## Calculated volume per atom and density of states near the Fermi level of crystals that contain cobalt

We calculated the volume per atom and density of states near the Fermi level of 12 crystals that contain cobalt with r2SCAN, using the unnamed plane-wave code, and collect the results in the table below. The mean atomic mass is included for reference and is fixed by the formula, independent of the calculations.

```json
[
  {"crystal": "Ta2CoNi (Pmmm)", "volume per atom (Å³)": 13.928, "DOS within 0.2 eV of the Fermi level (states/eV per atom)": 0.9, "mean atomic mass (u)": 119.9},
  {"crystal": "Ta8Co (I4/mmm)", "volume per atom (Å³)": 17.119, "DOS within 0.2 eV of the Fermi level (states/eV per atom)": 0.9, "mean atomic mass (u)": 167.4},
  {"crystal": "TaNbCo6 (P-6m2)", "volume per atom (Å³)": 11.665, "DOS within 0.2 eV of the Fermi level (states/eV per atom)": 0.8, "mean atomic mass (u)": 78.4},
  {"crystal": "TaNbCo3Cu3 (P-6m2)", "volume per atom (Å³)": 12.336, "DOS within 0.2 eV of the Fermi level (states/eV per atom)": 0.8, "mean atomic mass (u)": 80.2},
  {"crystal": "InCo4Sn2Sb (I4/mmm)", "volume per atom (Å³)": 17.018, "DOS within 0.2 eV of the Fermi level (states/eV per atom)": 0.7, "mean atomic mass (u)": 88.7},
  {"crystal": "FeCo3Ge (Cmcm)", "volume per atom (Å³)": 11.460, "DOS within 0.2 eV of the Fermi level (states/eV per atom)": 0.5, "mean atomic mass (u)": 61.1},
  {"crystal": "LuCo3B2 (P6/mmm)", "volume per atom (Å³)": 10.391, "DOS within 0.2 eV of the Fermi level (states/eV per atom)": 0.5, "mean atomic mass (u)": 62.2},
  {"crystal": "CoSi (Pnma)", "volume per atom (Å³)": 11.349, "DOS within 0.2 eV of the Fermi level (states/eV per atom)": 0.5, "mean atomic mass (u)": 43.5},
  {"crystal": "Fe5Co4Pt (P4/mmm)", "volume per atom (Å³)": 11.958, "DOS within 0.2 eV of the Fermi level (states/eV per atom)": 0.5, "mean atomic mass (u)": 71.0},
  {"crystal": "Ta2Co4Si3Ge (Amm2)", "volume per atom (Å³)": 12.726, "DOS within 0.2 eV of the Fermi level (states/eV per atom)": 0.4, "mean atomic mass (u)": 75.5},
  {"crystal": "Al4Co2CuRu (I4/mmm)", "volume per atom (Å³)": 12.182, "DOS within 0.2 eV of the Fermi level (states/eV per atom)": 0.3, "mean atomic mass (u)": 48.8},
  {"crystal": "CoNiO2 (R-3m)", "volume per atom (Å³)": 9.414, "DOS within 0.2 eV of the Fermi level (states/eV per atom)": 0.2, "mean atomic mass (u)": 37.4}
]
```

A larger volume per atom is, for most of the crystals, accompanied by a higher mean atomic mass. This trend is not without exceptions. Al4Co2CuRu has a larger volume per atom than TaNbCo6 (12.182 Å³ against 11.665 Å³), yet its mean atomic mass is lower (48.8 u against 78.4 u). Ta8Co and InCo4Sn2Sb have nearly the same volume per atom (17.119 Å³ and 17.018 Å³) but clearly different values of the mean atomic mass (167.4 u and 88.7 u).